What follows are calculated Debye temperature, lattice parameter a and minimum optical phonon frequency for 10 crystals of space group P-4m2. I did the calculations in LAMMPS at the Stillinger-Weber level.

| crystal | elastic Debye temperature (K) | a (Å) | min. optical phonon at Γ (cm⁻¹) |
|---|---|---|---|
| ZnCd2HgS4 | 281 | 4.063 | 63.69 |
| Zn2TeS | 301 | 4.081 | 121.12 |
| Hg2SeS | 183 | 4.217 | 69.80 |
| Zn6Te5S | 232 | 4.222 | 40.01 |
| Hg4Se3S | 174 | 4.258 | 43.92 |
| Cd2TeS | 236 | 4.317 | 101.22 |
| Cd2TeSe | 216 | 4.418 | 88.55 |
| HgZnTe2 | 164 | 4.425 | 64.42 |
| ZnCdTe2 | 197 | 4.446 | 76.53 |
| ZnHg3Te4 | 150 | 4.490 | 35.20 |

I get the highest Debye temperature for Zn2TeS (301 K) and the lowest Debye temperature for ZnHg3Te4 (150 K). There is a loose tendency for crystals with a higher Debye temperature to have a smaller lattice parameter a. Compare Cd2TeS with Hg2SeS. The Debye temperature of Cd2TeS is 236 K, that of Hg2SeS 183 K, but the lattice parameter a of Cd2TeS, 4.317 Å, is larger than that of Hg2SeS, 4.217 Å. If I take only the 6 crystals that contain sulfur, the Debye temperature averages 234 K. The others average 182 K.